Crystals that contain aluminium: density of states near the Fermi level and mean nearest-neighbour distance

Using SIESTA at the PW91 level, we have calculated the density of states near the Fermi level and mean nearest-neighbour distance of 13 crystals that contain aluminium, and the table below sets them side by side.

| crystal | DOS within 0.2 eV of the Fermi level (states/eV per atom) | mean nearest-neighbour distance (Å) |
|---|---|---|
| Sc4AlInIr2 (Pmmm) | 0.562 | 2.8592 |
| Ti4AlCN4 (R3m) | 0.323 | 2.1151 |
| Al2CuAg (Imm2) | 0.253 | 2.6669 |
| AlNiCuAu (F-43m) | 0.442 | 2.6206 |
| Al3Ni2 (P-3m1) | 0.261 | 2.4459 |
| AlAg (R-3m) | 0.294 | 2.7793 |
| Al3CoCu (P3m1) | 0.275 | 2.4417 |
| TiAlC2 (R-3m) | 0.450 | 2.1590 |
| NbAl3 (I4/mmm) | 0.135 | 2.7276 |
| Ti2AlN (P6_3/mmc) | 0.476 | 2.2779 |
| LaAl2 (cubic Laves) | 0.651 | 3.0541 |
| MgAlRh2 (Heusler) | 0.297 | 2.6465 |
| Al3Pd2 (P-3m1) | 0.243 | 2.5593 |

In this table, the density of states near the Fermi level and the mean nearest-neighbour distance show no clear relation to each other. In the table, LaAl2 has the largest mean nearest-neighbour distance and Ti4AlCN4 the smallest, with values of 3.0541 Å and 2.1151 Å respectively.